The following table gives calculated values of electron affinity, band gap and ionisation energy for 10 films that contain lanthanum. The calculations were carried out in CP2K 2026.2 at the PBE level. All calculations start from crystal structures that had been relaxed beforehand with PBEsol.

```json
[
  {"crystal": "LaB6(111)", "crystal structure": "Pm-3m", "film": "4.8 Å", "electron affinity (eV)": 4.0, "band gap (eV)": 0.2, "ionisation energy (eV)": 4.1},
  {"crystal": "La2MgTiO6(11-20)", "crystal structure": "R-3", "film": "11.1 Å", "electron affinity (eV)": 2.8, "band gap (eV)": 3.2, "ionisation energy (eV)": 6.0},
  {"crystal": "KLaC2O6(010)", "crystal structure": "C2/m", "film": "7.6 Å", "electron affinity (eV)": 3.1, "band gap (eV)": 3.5, "ionisation energy (eV)": 6.6},
  {"crystal": "LaH3(110)", "crystal structure": "Fm-3m", "film": "9.7 Å", "electron affinity (eV)": 2.0, "band gap (eV)": 0.2, "ionisation energy (eV)": 2.3},
  {"crystal": "La2O3(11-20)", "crystal structure": "P-3m1", "film": "7.8 Å", "electron affinity (eV)": 1.1, "band gap (eV)": 2.7, "ionisation energy (eV)": 3.8},
  {"crystal": "LaY3O6(010)", "crystal structure": "Cm", "film": "7.3 Å", "electron affinity (eV)": 1.3, "band gap (eV)": 2.7, "ionisation energy (eV)": 4.0},
  {"crystal": "LaLuO3(001)", "crystal structure": "Pnma", "film": "11.6 Å", "electron affinity (eV)": 1.8, "band gap (eV)": 3.0, "ionisation energy (eV)": 4.8},
  {"crystal": "La3YO6(11-20)", "crystal structure": "P3m1", "film": "7.7 Å", "electron affinity (eV)": 1.2, "band gap (eV)": 2.8, "ionisation energy (eV)": 4.0},
  {"crystal": "LaCl3(0001)", "crystal structure": "P6_3/m", "film": "8.6 Å", "electron affinity (eV)": 2.5, "band gap (eV)": 4.6, "ionisation energy (eV)": 7.1},
  {"crystal": "LaScO3(001)", "crystal structure": "Pnma", "film": "8.5 Å", "electron affinity (eV)": 2.0, "band gap (eV)": 3.6, "ionisation energy (eV)": 5.6}
]
```

On the whole, the ionisation energy is higher where the band gap is larger, even if not every pair of crystals follows this pattern. Not all crystals follow the trend, as La2O3(11-20) and LaB6(111) show. The band gap is larger for La2O3(11-20) (2.7 eV versus 0.2 eV), but the ionisation energy of La2O3(11-20), 3.8 eV, is lower than that of LaB6(111), 4.1 eV. The 7 crystals that contain oxygen have a mean band gap of 3.1 eV, while the remaining crystals average 1.7 eV.